Point defects in crystals that contain magnesium: maximum atomic spin moment and maximum gap near the Fermi level

Calculated maximum atomic spin moment and maximum gap near the Fermi level of 7 point defects in crystals that contain magnesium are given below. Method: B3LYP. Program: VASP. Geometry relaxation was done separately, with PBEsol.

```
crystal	crystal structure	defect	max. spin moment of an atom (μB)	max. gap near the Fermi level (eV)
MgMn3Te4	P-4m2	Mg vacancy, cell of 31 atoms	4.30	2.00
Mg2TiO4	Imma	P-doped, cell of 28 atoms	0.35	1.13
LiMgN	Pnma	Mg vacancy, cell of 23 atoms	0.35	2.76
CaMg4O5	R-3m	6.67% P	0.34	3.19
Li6MgF8	Fm-3m	F vacancy (5-fold site), cell of 29 atoms	0.07	6.58
Mg2AsI	P3m1	As vacancy, cell of 35 atoms	0.03	1.49
MgZnHg3Te5	Imm2	Hg vacancy (site 1 of 3), cell of 29 atoms	0.00	0.71
```

Maximum gap near the Fermi level: maximum 6.58 eV (the F vacancy in Li6MgF8), minimum 0.71 eV (the Hg vacancy in MgZnHg3Te5). For these crystals, maximum atomic spin moment and maximum gap near the Fermi level are not related in any evident way.